Computed volume per atom and density for crystals with the bcc structure

We report here the volume per atom and density of 7 crystals with the bcc structure, each calculated with LDA+SOC in the unnamed plane-wave code.

| crystal | volume per atom (Å³) | density (g/cm³) |
|---|---|---|
| Re | 14.48 | 21.4 |
| Pt | 14.95 | 21.7 |
| W | 15.43 | 19.8 |
| Au | 16.49 | 19.8 |
| Ta | 17.18 | 17.5 |
| Pb | 29.06 | 11.8 |
| La | 33.13 | 7.0 |

A larger volume per atom mostly goes together with a lower density. For Pt and Re, the trend does not hold: the volume per atom is 14.95 Å³ for Pt and 14.48 Å³ for Re, whereas the density is 21.7 g/cm³ and 21.4 g/cm³, respectively, so the density of Pt is higher. Pt shows the highest density in the set, 21.7 g/cm³, and La the lowest, 7.0 g/cm³.